Calculated ionisation energy and band gap for sheets that contain titanium

We ran r2SCAN calculations in VASP on 7 sheets that contain titanium, and what you see in the table are the resulting ionisation energy and band gap. One thing to keep in mind: the structures were relaxed beforehand with a different method, PBE+D3(BJ).

| crystal | ionisation energy (eV) | band gap (eV) |
|---|---|---|
| Ti2SeS3 | 6.5 | 0.67 |
| Hf3TiS8 | 6.5 | 0.96 |
| Hf2TiSe6 | 5.6 | 0.22 |
| ZrTiN2Cl2 | 7.0 | 1.45 |
| TiSn2S6 | 6.7 | 0.87 |
| Hf2TiSnS8 | 6.7 | 0.95 |
| TiSn2Se6 | 5.8 | 0.00 |

Among these crystals, ZrTiN2Cl2 has the largest band gap, 1.45 eV, while TiSn2Se6 has the smallest, 0.00 eV. If you sort by band gap, you'll see that the ionisation energy mostly goes up along with it, so a larger band gap tends to come with a higher ionisation energy. Against the trend, Hf3TiS8 has a larger band gap than TiSn2S6, 0.96 eV against 0.87 eV, and an ionisation energy that is lower, 6.5 eV against 6.7 eV. Take the 3 crystals that contain selenium. Their mean band gap is 0.30 eV. For the remaining crystals it's 1.06 eV.